This table holds calculated values of the density and lattice parameter c for 16 crystals of space group C222 that contain oxygen. All calculations used PET-OMat-S and were run in UPET 0.3.1.

```
crystal    density (g/cm³)   c (Å)
HfNb3O8                6.2  5.8072
ZrHfV2O8               5.4  5.5243
ZrHf2TiO8              6.3  5.6056
Hf2TiVO8               6.3  5.5323
ZrTi3O8                4.0  5.4629
Ti3SnO8                4.3  5.4342
HfTi2NbO8              5.3  5.5354
Si2GeO6                2.8  5.7050
Sn2CO6                 3.8  6.0778
TiGe2O6                2.9  6.0968
Ti2NbVO8               4.1  5.4555
Ti3VO8                 3.8  5.3787
ZrTi2NbO8              4.3  5.5456
HfNbGe2O8              5.9  5.4654
ZrHfSi2O8              5.4  5.3044
ZrHfTi2O8              5.2  5.5430
```

The lattice parameter c barely separates ZrTi3O8 and HfNbGe2O8, at 5.4629 Å and 5.4654 Å. The density does: 4.0 g/cm³ against 5.9 g/cm³. For these crystals, knowing the lattice parameter c tells you little about the density. For the 8 entries that contain hafnium, the density averages 5.8 g/cm³. The remaining entries average 3.8 g/cm³.